# Calculated ionisation energy, electron affinity and minimum direct gap for single layers

For 10 single layers, the ionisation energy, electron affinity and minimum direct gap were calculated with r2SCAN+rVV10 using VASP 6.6.1, and the results are collected in the table. The calculations started from crystal structures that had been relaxed with PBE.

| crystal | ionisation energy (eV) | electron affinity (eV) | minimum direct gap (eV) |
|---|---|---|---|
| MgPbO2 | 4.7 | 1.94 | 2.913 |
| MgSnO2 | 5.4 | 2.83 | 2.644 |
| Ge4Te3Se | 4.4 | 3.44 | 1.019 |
| WMoSe4 | 5.5 | 3.89 | 1.573 |
| LiAlI4 | 6.3 | 4.24 | 2.354 |
| BiSb3Te6 | 5.3 | 4.36 | 1.074 |
| BiSb3Se6 | 5.8 | 4.99 | 1.119 |
| Sb2S3 | 6.1 | 5.17 | 1.176 |
| MoS3 | 6.8 | 5.46 | 1.529 |
| ZrSn3S8 | 7.0 | 5.91 | 1.518 |

Across the table, the ionisation energy was generally higher for crystals whose electron affinity was larger. Comparing BiSb3Te6 with WMoSe4 went against the tendency: the electron affinity of BiSb3Te6 was larger (4.36 eV against 3.89 eV), yet its ionisation energy was lower (5.3 eV against 5.5 eV). Of the crystals in the table, ZrSn3S8 had the highest ionisation energy, at 7.0 eV, and Ge4Te3Se the lowest ionisation energy, at 4.4 eV. Among the crystals in the table, 3 contain sulfur. Their mean ionisation energy came to 6.6 eV, while the remaining crystals averaged 5.3 eV.